Calculated effective electron mass and band gap for crystals of space group R3m

The table lists effective electron mass and band gap for 14 crystals of space group R3m, all calculated at the GLLB-SC level with GPAW 26.7.0. All calculations start from structures relaxed with r2SCAN.

```
crystal,electron mass (mₑ),band gap (eV)
Tl3BiSe3,0.51,1.982
ZrSiC2,0.60,2.063
B2SbAs,0.30,1.046
KBrO3,0.74,5.772
Tl3AsSe3,0.37,1.700
BeHgS2,0.19,1.845
Ba3AsPO8,0.59,7.673
ZrSi3GeSnN8,0.22,2.175
GeSnSeS,0.30,0.637
LiCNO,0.70,8.080
ZnHgS2,0.11,1.235
Tl3Se3N,0.35,0.514
GaAlAs2,0.08,1.554
SrPH,0.44,2.196
```

- Of all entries, LiCNO has the largest band gap (8.080 eV) and Tl3Se3N the smallest (0.514 eV).
- Crystals with a larger band gap mostly have a larger effective electron mass as well, though not in every case.
- Compare BeHgS2 with Tl3Se3N. The band gap of BeHgS2 is 1.845 eV, that of Tl3Se3N 0.514 eV, and yet the effective electron mass of BeHgS2 (0.19 mₑ) is smaller than that of Tl3Se3N (0.35 mₑ).
- Splitting the table, the 3 crystals that contain oxygen give a mean band gap of 7.175 eV, and the remaining ones 1.541 eV.